Calculated electron affinity, ionisation energy, minimum direct gap and mean nearest-neighbour distance of films that contain oxygen

The table below lists the electron affinity, ionisation energy, minimum direct gap and mean nearest-neighbour distance of 9 films that contain oxygen, all calculated with PBEsol in Quantum ESPRESSO 7.5.

| crystal | crystal structure | film | electron affinity (eV) | ionisation energy (eV) | minimum direct gap (eV) | mean nearest-neighbour distance (Å) |
|---|---|---|---|---|---|---|
| CdO(110) | zinc blende | 9.0 Å | 5.230 | 5.7 | 0.485 | 2.141 |
| Ca2SnO4(100) | Pbam | 8.6 Å | 3.887 | 5.6 | 1.832 | 2.125 |
| Bi2O3(001) | Pccn | 5.6 Å | 4.963 | 6.5 | 1.548 | 2.114 |
| ZnSb2O6(100) | P4_2/mnm | 7.0 Å | 6.489 | 8.1 | 1.631 | 1.962 |
| GaAuO3(010) | Cc | 6.3 Å | 5.000 | 6.5 | 1.647 | 1.883 |
| TiO2(110) | C2/m | 10.7 Å | 4.561 | 7.3 | 2.818 | 1.824 |
| NaBrO3(001) | P2_13 | 13.3 Å | 2.501 | 6.8 | 4.340 | 1.823 |
| V2O5(010) | – | 12 Å, O at the surface | 5.440 | 6.7 | 1.688 | 1.692 |
| BeO(10-10) | wurtzite | 18.7 Å | 1.349 | 7.1 | 5.851 | 1.616 |

Of all the crystals in the table, BeO(10-10) has the largest minimum direct gap, 5.851 eV, and CdO(110) the smallest, 0.485 eV. On the whole, the minimum direct gap is smaller where the electron affinity is larger. This is a tendency, not a strict law. Exceptions exist, and V2O5(010) and Bi2O3(001) provide one. Although V2O5(010) has the larger electron affinity of the two, 5.440 eV against 4.963 eV, its minimum direct gap of 1.688 eV is larger than that of Bi2O3(001), 1.548 eV.